We calculated the volumes per atom of 9 crystals that contain zirconium with PBE, using VASP. The results are shown in the table below. Unlike the other columns, the mean atomic mass needs no calculation of this kind. We can work it out from the formula alone.

```json
[
  {"crystal": "Zr2Hf2In5Ni2", "structure": "P2/m", "volume per atom (Å³)": 20.4, "mean atomic mass (u)": 111.9},
  {"crystal": "YZr3", "structure": "Cu3Au type", "volume per atom (Å³)": 24.9, "mean atomic mass (u)": 90.6},
  {"crystal": "ZrSnPb2O6", "structure": "R3m", "volume per atom (Å³)": 14.7, "mean atomic mass (u)": 72.0},
  {"crystal": "CaZrAl2Se6", "structure": "I-42m", "volume per atom (Å³)": 22.8, "mean atomic mass (u)": 65.9},
  {"crystal": "ZrTiV2Co4Si4", "structure": "Pm", "volume per atom (Å³)": 13.0, "mean atomic mass (u)": 49.1},
  {"crystal": "Zr2HfGeO8", "structure": "P2/m", "volume per atom (Å³)": 12.2, "mean atomic mass (u)": 46.8},
  {"crystal": "ZrHfSi4N6", "structure": "P3m1", "volume per atom (Å³)": 10.9, "mean atomic mass (u)": 38.8},
  {"crystal": "ZrGe3O8", "structure": "Cm", "volume per atom (Å³)": 12.2, "mean atomic mass (u)": 36.4},
  {"crystal": "ZrSi2GeO8", "structure": "I-4m2", "volume per atom (Å³)": 10.5, "mean atomic mass (u)": 29.0}
]
```

The volume per atom and the mean atomic mass tend to go together here. In most cases, a crystal whose volume per atom is larger also has a mean atomic mass that is higher, although there can be exceptions. YZr3 does not follow this pattern. Its volume per atom of 24.9 Å³ is larger than the 20.4 Å³ of Zr2Hf2In5Ni2, yet its mean atomic mass, 90.6 u, is lower than that of Zr2Hf2In5Ni2 (111.9 u).

The 3 crystals that contain silicon have a mean volume per atom of 11.5 Å³, while the rest have a mean of 17.9 Å³. The crystal with the largest volume per atom is YZr3 (24.9 Å³), and the one with the smallest volume per atom is ZrSi2GeO8 (10.5 Å³).